For 9 crystals that contain hafnium we compute the volume per atom, formation energy and density with MACE-MPA-0+D3(BJ), using MACE 0.3.16, and collect the results in the table below. We derive the mean atomic mass from the formula alone, not from the calculations.

```
crystal      structure  mean atomic mass (u)  volume per atom (Å³)  formation energy (eV/atom)  density (g/cm³)
SrHfO3          I4/mcm                 62.82                13.702                       -3.65              7.6
Sr2ZrHfO6         I4/m                 54.09                13.929                       -3.56              6.4
Ba4Zr3HfO12      Im-3m                 59.67                15.036                       -3.51              6.6
HfTiO4              C2                 48.39                12.876                       -3.48              6.2
ZrHfSi2O8         Cmm2                 37.82                10.113                       -3.14              6.2
BaHfAl2O6        I-42m                 46.58                10.879                       -3.13              7.1
HfSiO4            Pmmm                 45.10                10.346                       -3.07              7.2
HfGeO4          P6_3mc                 52.52                25.403                       -2.57              3.4
HfSnS4            P3m1                 70.91                21.861                       -1.13              5.4
```

On the whole, the volume per atom grows with the mean atomic mass, although the trend admits exceptions. SrHfO3 and HfGeO4 depart from the trend. With a mean atomic mass of 62.82 u, SrHfO3 exceeds HfGeO4 (52.52 u), yet the volume per atom of SrHfO3, 13.702 Å³, is smaller than that of HfGeO4, 25.403 Å³. HfGeO4 shows the largest volume per atom in the table (25.403 Å³), while ZrHfSi2O8 shows the smallest (10.113 Å³).